### Computed volume per atom, density and density of states near the Fermi level of crystals of space group I4mm

The table below lists the volume per atom, density and density of states near the Fermi level of 9 crystals of space group I4mm, calculated with SCAN in VASP. No calculation was needed for the mean atomic mass, which followed from the formula.

<table>
<tr><th>crystal</th><th>volume per atom (Å³)</th><th>mean atomic mass (u)</th><th>density (g/cm³)</th><th>DOS within 0.2 eV of the Fermi level (states/eV per atom)</th></tr>
<tr><td>NiCuRh</td><td>11.94</td><td>75.0</td><td>10.4</td><td>0.87</td></tr>
<tr><td>SrMg2ZnIn</td><td>25.65</td><td>63.3</td><td>4.1</td><td>0.59</td></tr>
<tr><td>SrMg2AlIn</td><td>26.50</td><td>55.6</td><td>3.5</td><td>0.52</td></tr>
<tr><td>HfTiCrN3</td><td>10.09</td><td>53.4</td><td>8.8</td><td>0.32</td></tr>
<tr><td>VWO5</td><td>16.46</td><td>45.0</td><td>4.5</td><td>0.32</td></tr>
<tr><td>CoNiRuSi6</td><td>13.25</td><td>43.0</td><td>5.4</td><td>0.30</td></tr>
<tr><td>ZrHfCrN3</td><td>11.06</td><td>60.6</td><td>9.1</td><td>0.29</td></tr>
<tr><td>CoNiIrSi6</td><td>13.41</td><td>53.2</td><td>6.6</td><td>0.28</td></tr>
<tr><td>Hf2TiNb2C5</td><td>11.42</td><td>65.1</td><td>9.5</td><td>0.26</td></tr>
</table>

- In most cases, the crystals with the higher density showed the smaller volume per atom.
- Against the tendency, NiCuRh shows a higher density than HfTiCrN3 (10.4 g/cm³ vs. 8.8 g/cm³), while its volume per atom is larger (11.94 Å³ vs. 10.09 Å³).
- Mean atomic masses were 75.0 u for NiCuRh and 53.4 u for HfTiCrN3. Because density is mean atomic mass divided by volume per atom, these heavier atoms made NiCuRh the denser crystal despite its larger volume per atom.
- The largest volume per atom in the table belonged to SrMg2AlIn, at 26.50 Å³, and the smallest to HfTiCrN3, at 10.09 Å³.
- The mean volume per atom was 10.86 Å³ among the 3 crystals that contain hafnium and 17.87 Å³ among the rest.